Computed values of volume per atom and density for crystals that contain aluminium

The following table holds calculated volume per atom and density for 9 crystals that contain aluminium. The calculations used vdW-DF-C09 and were run in SIESTA 5.4.2. The column of mean atomic mass follows from the chemical formula and was not calculated.

```
crystal,structure,volume per atom (Å³),mean atomic mass (u),density (g/cm³)
AlPt,P2_13,14.7,111,12.563
AlGaIn2Te4,P3m1,32.9,105,5.279
La2Al4Ag3Pd3,Amm2,19.0,86,7.474
AlGaIn2Se6,P-6m2,24.8,80,5.351
AlB5Sb6,Pm,20.2,68,5.571
AlGaCu2Se4,I-4,22.1,67,5.058
Al2CuRu,Cmme,13.3,55,6.832
AlIn3BP5,Cm,21.5,54,4.156
Mg10AlBi,C2,22.7,40,2.918
```

No crystal here exceeds AlPt in density, and none falls below Mg10AlBi. A higher mean atomic mass is, for the most part, accompanied by a higher density. The tendency does not hold for AlGaIn2Te4 and Al2CuRu. Although AlGaIn2Te4 has a higher mean atomic mass (105 u, compared with 55 u), its density is lower: 5.279 g/cm³ against 6.832 g/cm³. Although the atoms of AlGaIn2Te4 are heavier, it is the less dense of the two because they take up more room: 32.9 Å³ per atom against 13.3 Å³ for Al2CuRu.